Calculated band gaps for crystals that contain oxygen

The band gaps of 8 crystals that contain oxygen were calculated with PBE, using VASP 6.6.1, and are collected in the table. The mean atomic mass is not a result of the calculations but follows directly from the chemical formula.

| crystal | band gap (eV) | mean atomic mass (u) |
|---|---|---|
| MgZn3O4 (Cmmm) | 1.2 | 35.56 |
| MgSn2O3 (P6/mmm) | 0.0 | 51.62 |
| MgBe2SeO2 (I4/mmm) | 1.9 | 25.55 |
| MgO (P4mm) | 4.4 | 20.15 |
| Mg2Ti2O3 (P-3m1) | 0.0 | 27.48 |
| BiSb4O (P6/mmm) | 0.0 | 118.67 |
| MgO (zinc blende) | 3.5 | 20.15 |
| ZrPbO4 (P6/mmm) | 0.0 | 60.40 |

The data show a tendency for the band gap to be smaller in crystals whose mean atomic mass is higher. Comparing MgZn3O4 with Mg2Ti2O3 gives a counterexample. The mean atomic mass of MgZn3O4 (35.56 u) exceeds that of Mg2Ti2O3 (27.48 u), while the band gap of MgZn3O4 (1.2 eV) is larger than that of Mg2Ti2O3 (0.0 eV).